Calculated values of density and volume per atom for 8 crystals that contain silver follow. Method: PET-OMAD-S. Program: UPET. The formula, not the calculation, gives the mean atomic mass.

| crystal | structure | density (g/cm³) | volume per atom (Å³) | mean atomic mass (u) |
|---|---|---|---|---|
| Li2AgGe | R-3m | 5.44 | 14.826 | 49 |
| K2AgAs | Cmcm | 3.75 | 28.915 | 65 |
| Mg3CuAg4 | C222 | 7.10 | 16.598 | 71 |
| Ag2Cl | CdI2 type | 7.54 | 18.443 | 84 |
| YAg | CsCl type | 7.12 | 22.958 | 98 |
| CuAg5Sn2 | Pmm2 | 10.02 | 17.411 | 105 |
| ZnCuAgSnTe4 | I-4 | 6.05 | 29.687 | 108 |
| LuAgSn | P-62m | 10.13 | 21.944 | 134 |

A higher density tends to go with a higher mean atomic mass. Ag2Cl is an exception: its density is higher than that of ZnCuAgSnTe4 (7.54 g/cm³ against 6.05 g/cm³), yet its mean atomic mass is lower (84 u against 108 u). ZnCuAgSnTe4 has heavier atoms than Ag2Cl but is still less dense, since its volume per atom of 29.687 Å³ exceeds the 18.443 Å³ of Ag2Cl. Of these crystals, LuAgSn has the highest density, at 10.13 g/cm³, and K2AgAs the lowest density, at 3.75 g/cm³.